# Minimum direct gaps across crystals that contain scandium

Tabulated are calculated minimum direct gaps (LDA+U, Quantum ESPRESSO 7.5) for 6 crystals that contain scandium. Before these calculations, each structure was relaxed with PBEsol. The mean atomic mass requires no calculation beyond the formula.

| crystal | structure | minimum direct gap (eV) | mean atomic mass (u) |
|---|---|---|---|
| ScZnInO4 | R3m | 2.02 | 41.31 |
| ScZn2PN4 | I-4 | 3.20 | 32.84 |
| ScZnAlO4 | R3m | 2.65 | 28.76 |
| ScInCu2O4 | C2/m | 1.78 | 43.86 |
| ScGaCu2O4 | P-3m1 | 2.35 | 38.22 |
| ScGaCu2O4 | C2/m | 1.97 | 38.22 |

ScZn2PN4 has the largest minimum direct gap (3.20 eV), ScInCu2O4 the smallest (1.78 eV). Mean atomic mass and minimum direct gap tend to move in opposite directions across the table. Compared with ScGaCu2O4 (C2/m), ScZnInO4 has a higher mean atomic mass, 41.31 u against 38.22 u, but a larger minimum direct gap, 2.02 eV against 1.97 eV.